Results for crystals of space group I-4: mean nearest-neighbour distance, density and formation energy

Below are calculated values for 8 crystals of space group I-4. The table gives the mean nearest-neighbour distance, density and formation energy, computed with MACE-MPA-0+D3(BJ) in MACE 0.3.16. The mean atomic mass comes from the formula, not from the calculations.

```
crystal	mean nearest-neighbour distance (Å)	density (g/cm³)	formation energy (eV/atom)	mean atomic mass (u)
LiH2N	1.2925	1.2	-0.6599	5.7
Zr2SiPbO8	1.9189	6.7	-2.7563	45.5
Al2CuAuS4	2.2943	4.7	-0.7564	55.3
Al2CuAgSe4	2.4288	4.9	-0.5834	67.7
Ga2CuAgSe4	2.4432	5.6	-0.4440	78.3
RbLaAu4O8	2.1119	9.2	-1.1093	81.4
In2CuAgSe4	2.4907	5.7	-0.3950	89.6
MgHgPb2As4	2.6372	6.7	0.0940	117.4
```

The formation energy and the mean nearest-neighbour distance tend to rise together. A higher formation energy usually comes with a larger mean nearest-neighbour distance. Compare LiH2N with RbLaAu4O8. The formation energy is -0.6599 eV/atom for LiH2N and -1.1093 eV/atom for RbLaAu4O8. The mean nearest-neighbour distance is 1.2925 Å for LiH2N and 2.1119 Å for RbLaAu4O8, so it is smaller for the crystal with the higher formation energy. Down the group, the formation energy rises without a break: Al2CuAgSe4 -0.5834 eV/atom, Ga2CuAgSe4 -0.4440 eV/atom, In2CuAgSe4 -0.3950 eV/atom.